**Calculated elastic constant C13 and lattice parameter a of crystals of space group P31m**

Calculated values of elastic constant C13 and lattice parameter a are given below for 7 crystals of space group P31m. All calculations used MACE-MPA-0+D3(BJ) and were run in MACE 0.3.16.

```
crystal      C13 (GPa)  a (Å)
Al3GaIn2N6       90.77   5.63
MgZn5O6         102.81   5.64
B6As5N           67.89   5.64
B6Sb5N           76.35   6.13
Hf3Se5S           8.96   6.38
Al5InP6          52.88   6.75
Si3Ge6SnPb2      37.93   7.11
```

A larger lattice parameter a tends to go with a lower elastic constant C13, although not in every case. Compare MgZn5O6 with Al3GaIn2N6: lattice parameter a 5.64 Å against 5.63 Å, elastic constant C13 102.81 GPa against 90.77 GPa. Here the larger lattice parameter a comes with a higher elastic constant C13, contrary to the tendency.